Using FLEUR MaX-R8.1 at the PW91 level, we calculated the minimum direct gap and effective electron mass of 10 crystals of space group P4/mmm. The values are listed below. The crystal structures had been relaxed with PBEsol before these calculations were carried out. The mean atomic mass needs no calculation, since it follows from the formula alone.

| crystal | minimum direct gap (eV) | electron mass (mₑ) | mean atomic mass (u) |
|---|---|---|---|
| YAlN2 | 0.526 | 0.101 | 36.0 |
| Ca2ZrHfO6 | 3.751 | 0.516 | 44.6 |
| BaNa4S2Cl2 | 2.528 | 0.377 | 40.5 |
| BaSrHf2O6 | 3.892 | 0.472 | 67.8 |
| BaNa4S2Br2 | 2.309 | 0.341 | 50.4 |
| Ba2TiPbO6 | 1.225 | 0.290 | 62.6 |
| Li5AgSO2 | 2.655 | 0.781 | 23.0 |
| Sr2ZrSnO6 | 3.112 | 0.328 | 48.1 |
| ZrSnPb2O6 | 2.480 | 0.285 | 72.0 |
| K2BrCl | 4.848 | 0.409 | 48.4 |

At the top of the range for effective electron mass is Li5AgSO2, with 0.781 mₑ. At the bottom is YAlN2, with 0.101 mₑ. There is a general tendency for the effective electron mass to rise with the minimum direct gap: a larger minimum direct gap mostly goes with a larger effective electron mass. The trend does not hold everywhere. Compare K2BrCl and Li5AgSO2, with a minimum direct gap of 4.848 eV and 2.655 eV respectively. Although K2BrCl has the larger minimum direct gap, its effective electron mass of 0.409 mₑ is smaller than the 0.781 mₑ found for Li5AgSO2. For the 3 crystals that contain sulfur, the mean effective electron mass comes to 0.500 mₑ. For all other crystals it is 0.343 mₑ.